The table lists density of states near the Fermi level, volume per atom, formation energy and density for 8 crystals of space group I4/mcm that contain silicon. All values were calculated with r2SCAN in the unnamed plane-wave code.

```json
[
  {"crystal": "Th2Si", "DOS within 0.2 eV of the Fermi level (states/eV per atom)": 0.62, "volume per atom (Å³)": 27.3, "formation energy (eV/atom)": -0.564, "density (g/cm³)": 9.986},
  {"crystal": "MnSi2", "DOS within 0.2 eV of the Fermi level (states/eV per atom)": 0.50, "volume per atom (Å³)": 12.3, "formation energy (eV/atom)": -0.045, "density (g/cm³)": 5.016},
  {"crystal": "Ta2Si", "DOS within 0.2 eV of the Fermi level (states/eV per atom)": 0.50, "volume per atom (Å³)": 16.0, "formation energy (eV/atom)": -0.604, "density (g/cm³)": 13.483},
  {"crystal": "Zr2Si", "DOS within 0.2 eV of the Fermi level (states/eV per atom)": 0.44, "volume per atom (Å³)": 19.4, "formation energy (eV/atom)": -0.836, "density (g/cm³)": 6.008},
  {"crystal": "AgSi2", "DOS within 0.2 eV of the Fermi level (states/eV per atom)": 0.41, "volume per atom (Å³)": 17.1, "formation energy (eV/atom)": 0.682, "density (g/cm³)": 5.322},
  {"crystal": "CuSi2", "DOS within 0.2 eV of the Fermi level (states/eV per atom)": 0.39, "volume per atom (Å³)": 13.6, "formation energy (eV/atom)": 0.394, "density (g/cm³)": 4.856},
  {"crystal": "LiSi2", "DOS within 0.2 eV of the Fermi level (states/eV per atom)": 0.32, "volume per atom (Å³)": 14.0, "formation energy (eV/atom)": 0.418, "density (g/cm³)": 2.493},
  {"crystal": "NiSi2", "DOS within 0.2 eV of the Fermi level (states/eV per atom)": 0.25, "volume per atom (Å³)": 12.2, "formation energy (eV/atom)": -0.145, "density (g/cm³)": 5.223}
]
```

At 0.682 eV/atom, the formation energy of AgSi2 is the highest here. The formation energy of Zr2Si, -0.836 eV/atom, is the lowest. In general, the higher the formation energy, the lower the density. Compare AgSi2 and MnSi2. The formation energy is higher for AgSi2 (0.682 eV/atom) than for MnSi2 (-0.045 eV/atom). The density is higher for AgSi2 (5.322 g/cm³) than for MnSi2 (5.016 g/cm³).